This entry collects degree of spin polarisation near the Fermi level and volume per atom of 8 crystals that contain gadolinium. We calculated everything with r2SCAN, using the unnamed plane-wave code. The mean atomic mass is not a calculated result. It follows directly from the formula.

```
crystal,degree of spin polarisation (%),mean atomic mass (u),volume per atom (Å³)
GdIr3 (Cu3Au type),11.94,183.48,16.611
Gd4BiSbO4 (P4/mmm),2.65,102.37,20.563
Gd4BiSbC4 (P4/mmm),3.26,100.78,20.771
Gd4BiSbN4 (P4/mmm),55.46,101.58,21.651
GdYGe2 (Amm2),7.75,97.85,23.065
Gd2C (R-3m),5.46,108.84,23.595
GdAg (CsCl type),26.68,132.56,24.307
GdCd (CsCl type),0.78,134.83,26.550
```

Sorting by degree of spin polarisation near the Fermi level leaves the volume per atom column without any clear trend. Gd4BiSbN4 comes out with the highest degree of spin polarisation near the Fermi level, 55.46 %. The lowest degree of spin polarisation near the Fermi level belongs to GdCd, at 0.78 %.